# Results for films that contain silicon: surface energy and mean nearest-neighbour distance

Listed below are 12 films that contain silicon with their surface energy and mean nearest-neighbour distance. All values were calculated with PET-MAD-S 1.6 in UPET.

```
crystal         crystal structure    film  surface energy (J/m²)  mean nearest-neighbour distance (Å)
Y2AlSi2(100)                 Immm   6.1 Å                    1.5                                2.691
NbSiAs(100)                P4/nmm   5.2 Å                    2.1                                2.587
ZrSi(100)                    Pnma   6.9 Å                    2.6                                2.557
TaSi2(0001)                P6_222  15.4 Å                    2.3                                2.557
TiTaSi4(010)                 P2/c   8.6 Å                    2.3                                2.524
NiPtSi2(110)                 P4mm   6.9 Å                    0.8                                2.352
CoSi2(111)               fluorite  15.3 Å                    1.5                                2.289
Co2NiSi6(100)              I4/mmm   7.5 Å                    1.7                                2.279
SiGe2C(11-20)                P3m1   7.2 Å                    0.9                                2.049
MoSiC2(11-20)              P6_3mc   7.7 Å                    2.0                                1.880
NbSi3C4(11-20)                R3m   4.7 Å                    2.5                                1.845
SiO2(0001)                 P3_121   5.5 Å                    2.5                                1.567
```

The surface energy ranges from 0.8 J/m² for NiPtSi2(110) to 2.6 J/m² for ZrSi(100). No clear relation between the surface energy and the mean nearest-neighbour distance can be seen in this table.